**Crystals of space group P312: volume per atom, formation energy, lattice parameter c and maximum atomic spin moment**

Calculated volume per atom, formation energy, lattice parameter c and maximum atomic spin moment are given for 6 crystals of space group P312. The calculations used r2SCAN+rVV10 and were run in the unnamed plane-wave code.

```
crystal   volume per atom (Å³)  formation energy (eV/atom)  c (Å)  max. spin moment of an atom (μB)
KNaMnCl6                27.099                       -1.66   6.33                               3.0
KMnAgCl6                26.773                       -1.32   6.29                               3.1
KLiMnCl6                25.277                       -1.66   6.73                               3.0
KMnCuCl6                25.218                       -1.35   6.73                               3.9
SrMnTeO6                13.290                       -2.11   5.38                               2.6
SrMnWO6                 13.124                       -2.59   5.32                               2.6
```

A higher formation energy mostly goes with a larger volume per atom in this set. The tendency does not hold for KMnCuCl6 compared with KNaMnCl6. With a higher formation energy (-1.35 eV/atom, against -1.66 eV/atom for KNaMnCl6), KMnCuCl6 has a smaller volume per atom, 25.218 Å³ against 27.099 Å³. Of the crystals listed, KNaMnCl6 has the largest volume per atom, at 27.099 Å³, and SrMnWO6 the smallest, at 13.124 Å³.